The numbers below are calculated, not measured: Young's modulus, density and Poisson's ratio for 9 crystals that contain sulfur, obtained with PET-OMat-S+D3(BJ) in UPET. Only the mean atomic mass is not a result of the calculations, since it is just the formula weight divided by the number of atoms.

\begin{tabular}{lrrrr}
\hline
crystal & Young's modulus (GPa) & density (g/cm³) & Poisson's ratio & mean atomic mass (u) \\
\hline
MnS2 (P-1) & 82 & 4.2 & 0.231 & 39.69 \\
Bi4Se3SCl4 (Pm) & 35 & 6.4 & 0.269 & 103.89 \\
Ga2TeS (P-6m2) & 48 & 4.8 & 0.202 & 74.78 \\
Cd4TeSeS2 (I-42m) & 38 & 5.3 & 0.378 & 90.04 \\
Al4Se3S (Cm) & 44 & 3.3 & 0.243 & 47.11 \\
Sn3SeS5 (R3) & 41 & 4.7 & 0.254 & 66.16 \\
HgSnS3 (R-3) & 40 & 6.1 & 0.355 & 83.10 \\
Cd2TeS (P-4m2) & 36 & 5.4 & 0.373 & 96.12 \\
ZrSn3S8 (P2/m) & 57 & 4.3 & 0.255 & 58.65 \\
\hline
\end{tabular}

Of all the entries, Bi4Se3SCl4 has the lowest Young's modulus (35 GPa), while MnS2 has the highest (82 GPa). As a rough rule, crystals with a higher mean atomic mass here tend to have a lower Young's modulus, though not in every case. Ga2TeS and Al4Se3S go against the trend. The mean atomic mass is higher for Ga2TeS (74.78 u versus 47.11 u), but the Young's modulus of Ga2TeS (48 GPa) is higher than that of Al4Se3S (44 GPa).